Results for crystals that contain manganese: shear modulus, transverse speed of sound and volume per atom

We calculate shear modulus, transverse speed of sound and volume per atom for 10 crystals that contain manganese with PET-OMat-S, running UPET, and list the results below.

| crystal | shear modulus (GPa) | transverse speed of sound (km/s) | volume per atom (Å³) |
|---|---|---|---|
| MnSnS2 (C2/m) | 28.47 | 2.46 | 20.9 |
| V2Mn2O7 (C2/m) | 29.42 | 2.83 | 13.3 |
| Ti3Mn3InP (Amm2) | 53.78 | 2.84 | 14.1 |
| MnWSi2 (Amm2) | 75.47 | 2.84 | 13.1 |
| MnFeNi2 (I4/mmm) | 71.06 | 2.91 | 11.3 |
| MgMn6Ge5Sn (P-6m2) | 68.07 | 3.07 | 14.8 |
| Ti2VMn4W (R-3m) | 94.38 | 3.26 | 12.9 |
| MgMnS2 (C2/m) | 36.19 | 3.29 | 17.8 |
| Mn2FeCo (Heusler) | 96.41 | 3.41 | 11.2 |
| TiMn2Mo (Heusler) | 100.29 | 3.54 | 13.1 |

The table shows the shear modulus mostly following the transverse speed of sound: higher transverse speed of sound, higher shear modulus. Compare MgMnS2 with MnWSi2: the transverse speed of sound of MgMnS2 is higher (3.29 km/s against 2.84 km/s), and still its shear modulus is lower, at 36.19 GPa against 75.47 GPa. Ti2VMn4W matches MgMnS2 closely in transverse speed of sound (3.26 km/s against 3.29 km/s) but not in shear modulus, where it has 94.38 GPa against 36.19 GPa. The calculations say nothing about whether all these crystals can be made. Some exist only on paper.